## Volume per atom and minimum optical phonon frequency for a set of crystals that contain copper

Below are 20 crystals that contain copper with their volume per atom and minimum optical phonon frequency, all calculated with PBEsol using the unnamed code.

| crystal | structure | volume per atom (Å³) | min. optical phonon at Γ (cm⁻¹) |
|---|---|---|---|
| Al2Ni5Cu | I4/mmm | 11.014 | 123.69 |
| AlNi2Cu | P4/mmm | 11.144 | 185.74 |
| AlCuRu | I4mm | 12.833 | 189.05 |
| Al3Cu2Ru | P4/mmm | 13.022 | 121.93 |
| Al3Cu4 | R-3m | 13.235 | 61.43 |
| Al2CuRh | C2/m | 13.485 | 133.10 |
| Ti2Al2Cu2PtRh | P-4m2 | 13.874 | 63.07 |
| Al6CoNiCu2 | P3m1 | 13.886 | 102.88 |
| ZnCuAgPt | Pmm2 | 14.164 | 79.98 |
| Al2CuAg | Pmmm | 14.637 | 79.08 |
| SrCuN | P6_3/mmc | 14.720 | 102.45 |
| Al12CuRu | Amm2 | 15.618 | -32.70 |
| BaCu2O2 | I4_1/amd | 16.019 | 46.03 |
| CuCSN | P6_3mc | 16.602 | 29.50 |
| CuSiSN | P6_3mc | 18.793 | -157.29 |
| MgCu2SnS4 | I-42m | 20.230 | 70.92 |
| CuBiS2 | Pnma | 21.192 | 25.30 |
| Sc2CuAgS4 | I-4 | 21.624 | 34.87 |
| CsY2CuS4 | Cmcm | 23.320 | 52.34 |
| In2CuAgTe4 | I-4 | 31.235 | 39.47 |

The minimum optical phonon frequency ranges from -157.29 cm⁻¹ for CuSiSN to 189.05 cm⁻¹ for AlCuRu. Where the minimum optical phonon frequency is higher, the volume per atom tends to be smaller.

The tendency does not hold for CsY2CuS4 against Al12CuRu. With a minimum optical phonon frequency of 52.34 cm⁻¹ against -32.70 cm⁻¹, CsY2CuS4 still has a volume per atom of 23.320 Å³, which is larger than the 15.618 Å³ of Al12CuRu. For the 3 crystals that contain nitrogen, the mean minimum optical phonon frequency is -8.45 cm⁻¹. For the rest it is 80.95 cm⁻¹. Negative entries in the table denote imaginary phonon frequencies, and any such frequency shows that the structure is unstable in this form.